**Data for crystals of space group P4/mmm that contain bismuth: volume per atom and formation energy**

The 12 crystals of space group P4/mmm that contain bismuth below are listed with their volume per atom and formation energy, computed by PBE in VASP 6.6.1.

| crystal | volume per atom (Å³) | formation energy (eV/atom) |
|---|---|---|
| RbZr2BiO6 | 14.53 | −2.5233 |
| AlTlBi2O6 | 13.50 | −1.0687 |
| NaLuBiI | 31.42 | −0.8748 |
| CsZr2BiO6 | 14.82 | −2.4801 |
| Ca2CuBiO4 | 14.81 | −1.5609 |
| Bi4TeSO4 | 19.56 | −0.9204 |
| TlAuBi2 | 27.81 | 0.1139 |
| NaZr2BiO6 | 14.16 | −2.4983 |
| BaPd2Bi2 | 28.29 | −0.5047 |
| KZr2BiO6 | 14.37 | −2.5425 |
| LuAlBi2O6 | 13.10 | −1.9336 |
| Sr2NbBiS6 | 26.04 | −0.9527 |

The table shows a broad positive relation between formation energy and volume per atom: a higher formation energy usually accompanies a larger volume per atom. A deviation: AlTlBi2O6 has formation energy −1.0687 eV/atom and volume per atom 13.50 Å³, while RbZr2BiO6 has formation energy −2.5233 eV/atom and volume per atom 14.53 Å³. Although the formation energy of AlTlBi2O6 is higher, its volume per atom is smaller.